Lattice parameter c and volume per atom across crystals of space group I4_1md that contain oxygen

This brief covers 9 crystals of space group I4_1md that contain oxygen. The lattice parameter c and volume per atom in the table come from my r2SCAN calculations in GPAW 26.7.0. I took the mean atomic mass from the formula, not from the calculations.

```
crystal  c (Å)  volume per atom (Å³)  mean atomic mass (u)
TiSiO4    5.72                 9.152                 23.32
TaAlO4    5.92                10.350                 45.32
SiPbO4    6.08                10.894                 49.88
IrWO4     6.30                11.027                 73.34
TaVO4     6.07                11.099                 49.31
RhSbO4    6.25                11.183                 48.11
NbRhO4    6.01                11.245                 43.30
TaRhO4    6.06                11.303                 57.98
ScTaO4    6.29                11.868                 48.32
```

I see a tendency for a larger lattice parameter c to go with a higher mean atomic mass. It is not without exceptions. Compare RhSbO4 with TaRhO4: RhSbO4 has the larger lattice parameter c (6.25 Å versus 6.06 Å), but a mean atomic mass (48.11 u) that is lower than that of TaRhO4 (57.98 u). I note that IrWO4 and ScTaO4 are close in lattice parameter c, 6.30 Å versus 6.29 Å, yet far apart in mean atomic mass, 73.34 u versus 48.32 u.